The table below lists the substitution energy and change in volume per atom of 17 tellurium-doped crystals, all calculated with PBEsol in Quantum ESPRESSO.

| crystal | crystal structure | defect | substitution energy (eV) | change in volume (%) |
|---|---|---|---|---|
| Ni3Sn2S2 | R-3m | Te-doped, cell of 28 atoms | 1.28 | 2.28 |
| CsHgSb | P6_3/mmc | Te-doped, cell of 24 atoms | -0.37 | 0.45 |
| Nb4CoP | P4/mcc | Te-doped, cell of 24 atoms | 3.32 | 3.58 |
| AgI | I4/mmm | Te-doped, −0.8% biaxial strain in the (001) plane, cell of 32 atoms | 1.06 | -0.39 |
| Al4Sb3As | P-43m | Te-doped, cell of 32 atoms | 0.41 | 0.33 |
| LiBr | rock salt | Te-doped, cell of 32 atoms | 3.49 | 1.94 |
| Cd2SeS | P3m1 | Te-doped, cell of 36 atoms | 0.56 | 1.15 |
| RbKSe3 | P1 | Te-doped, cell of 30 atoms | 0.40 | 1.63 |
| TlCl | Cmcm | Te-doped, cell of 24 atoms | 2.69 | 1.00 |
| Y2PCl3 | P4/mmm | Te-doped, cell of 24 atoms | -0.88 | 3.10 |
| Ir2SbAsS2 | P2_1 | Te-doped, cell of 24 atoms | 1.07 | 0.28 |
| ZrTiSeC | R3m | Te-doped, cell of 28 atoms | 1.61 | 1.77 |
| CdHgS2 | P6_3mc | Te-doped, cell of 32 atoms | 0.69 | 2.14 |
| AlIn2SbP2 | P3m1 | Te-doped, cell of 24 atoms | 0.82 | 3.26 |
| Hf2S | P6_3/mmc | Te-doped, cell of 24 atoms | 2.79 | 2.73 |
| KBr | CsCl type | Te-doped, cell of 32 atoms | 3.36 | 1.70 |
| TiSn3S8 | R-3m | Te-doped, cell of 24 atoms | 0.70 | 2.79 |

Of all the entries, Te-doped AgI shows the smallest change in volume per atom and Te-doped Nb4CoP the largest, with values of -0.39 % and 3.58 % respectively. No clear connection between the change in volume per atom and the substitution energy can be seen among these crystals. The mean change in volume per atom is 3.31 % among the 3 crystals that contain phosphorus and 1.41 % among those that do not.

The defects are neutral, and their energies refer to atoms exchanged with the pure elements.